### Crystals that contain tantalum: volume per atom, density, Poisson's ratio and Debye temperature

Listed below are 13 crystals that contain tantalum with their volume per atom, density, Poisson's ratio and Debye temperature, all calculated in the unnamed plane-wave code with PBEsol.

| crystal | structure | volume per atom (Å³) | density (g/cm³) | Poisson's ratio | elastic Debye temperature (K) |
|---|---|---|---|---|---|
| ZrTi2TaN4 | P4mm | 10.3 | 8.55 | 0.2613 | 675 |
| Ta6V7 | R-3m | 15.3 | 12.07 | 0.3753 | 295 |
| HfTaNbC3 | I4mm | 11.3 | 11.91 | 0.2107 | 626 |
| Ti2Ta3 | I4/mmm | 17.1 | 12.41 | 0.4141 | 202 |
| TaMo2N3 | R32 | 10.2 | 11.31 | 0.2701 | 645 |
| SrTaNO2 | I4/mcm | 12.8 | 8.18 | 0.2272 | 557 |
| RbLiTaNbO6 | R3m | 12.8 | 5.99 | 0.3561 | 391 |
| Ta2Al3Ni | R-3m | 14.5 | 9.59 | 0.2152 | 492 |
| TaVC2 | P-3m1 | 10.4 | 10.24 | 0.2493 | 638 |
| TaVC2 | R-3m | 9.9 | 10.74 | 0.2134 | 712 |
| Ta8Ni3Pt | P422 | 15.7 | 15.99 | 0.3217 | 327 |
| TaN | wurtzite | 12.8 | 12.67 | 0.3772 | 340 |
| TaCo2Ag | P4/mmm | 13.1 | 12.87 | 0.2973 | 409 |

- The volume per atom mostly falls as the Debye temperature rises across the table.
- Ta2Al3Ni has a higher Debye temperature than TaN (492 K against 340 K). Its volume per atom, at 14.5 Å³, is nevertheless larger than the 12.8 Å³ of TaN.
- The 3 crystals that contain carbon have a mean Debye temperature of 659 K. The others average 433 K.